# Table of entropy at 298 K, heat capacity at 300 K, Grüneisen parameter and mean nearest-neighbour distance for crystals that contain fluorine

The following table gives entropy at 298 K, heat capacity at 300 K, Grüneisen parameter and mean nearest-neighbour distance for 7 crystals that contain fluorine. Each value is a calculated one. The method is PBEsol, and the program is VASP 6.6.1.

| crystal | structure | entropy at 298 K (J/(K·mol of atoms)) | isobaric heat capacity at 300 K (J/(K·mol of atoms)) | Grüneisen parameter at 300 K | mean nearest-neighbour distance (Å) |
|---|---|---|---|---|---|
| BaSiF6 | R-3m | 22.87 | 19.96 | 1.41 | 1.8401 |
| AlInF6 | R-3 | 21.88 | 20.31 | 0.57 | 1.8470 |
| CdPdF6 | R-3 | 26.03 | 20.92 | 0.54 | 1.9567 |
| LiF | rock salt | 17.49 | 21.07 | 1.66 | 2.0015 |
| Ca3CdF8 | Pm-3m | 24.24 | 22.70 | 1.83 | 2.3473 |
| CaCdF4 | P4/mmm | 25.45 | 22.86 | 1.90 | 2.3439 |
| CsCaF3 | cubic perovskite | 33.91 | 23.31 | 1.29 | 2.4351 |

The mean nearest-neighbour distance is largest for CsCaF3, at 2.4351 Å. It is smallest for BaSiF6, at 1.8401 Å. In most cases, a larger mean nearest-neighbour distance comes with a higher heat capacity at 300 K. Ca3CdF8 and CaCdF4 break the pattern. The mean nearest-neighbour distance is 2.3473 Å for Ca3CdF8 and 2.3439 Å for CaCdF4. The heat capacity at 300 K is 22.70 J/(K·mol of atoms) for Ca3CdF8 and 22.86 J/(K·mol of atoms) for CaCdF4, so that of Ca3CdF8 is lower.